**Volume per atom and minimum optical phonon frequency of crystals of space group R32 that contain tin**

6 crystals of space group R32 that contain tin with their volume per atom and minimum optical phonon frequency, calculated with PBEsol in VASP.

```
crystal  volume per atom (Å³)  min. optical phonon at Γ (cm⁻¹)
Au5Sn                   17.85                            41.90
CdSnS3                  21.99                            47.15
Ag5Sn                   17.57                            69.90
CdSnO3                  12.96                            80.08
ZnSnO3                  11.44                            99.04
MgSnO3                  11.31                           193.93
```

Volume per atom ranges from 11.31 Å³ for MgSnO3 to 21.99 Å³ for CdSnS3. Mostly, a crystal with a higher minimum optical phonon frequency has a smaller volume per atom. CdSnS3 and Au5Sn go against this. CdSnS3 has the higher minimum optical phonon frequency (47.15 cm⁻¹ against 41.90 cm⁻¹) but a larger volume per atom (21.99 Å³ against 17.85 Å³). For the 3 crystals that contain oxygen, the mean volume per atom is 11.90 Å³, compared with 19.14 Å³ for the rest.